Table of minimum direct gaps, crystals of space group I4_1/amd that contain oxygen

For 12 crystals of space group I4_1/amd that contain oxygen, the minimum direct gaps were calculated in Quantum ESPRESSO with PBE. The results are tabulated here. The structures used here were first relaxed with PBEsol. Mean atomic mass is taken from the formula, not from the calculations.

```
crystal  minimum direct gap (eV)  mean atomic mass (u)
HfO2                         4.9                  70.2
HfSnO4                       2.6                  60.2
SnO2                         2.0                  50.2
HfTiO4                       3.7                  48.4
HfSiO4                       6.0                  45.1
ZrO2                         4.2                  41.1
CrCdO4                       2.2                  38.1
SnSiO4                       2.3                  35.1
GeO2                         3.0                  34.9
TiO2                         2.5                  26.6
CaCrO4                       2.4                  26.0
SiO2                         6.8                  20.0
```

Across these crystals, the mean atomic mass does not follow the minimum direct gap in any clear way. The largest minimum direct gap belongs to SiO2, at 6.8 eV. The smallest minimum direct gap belongs to SnO2, at 2.0 eV.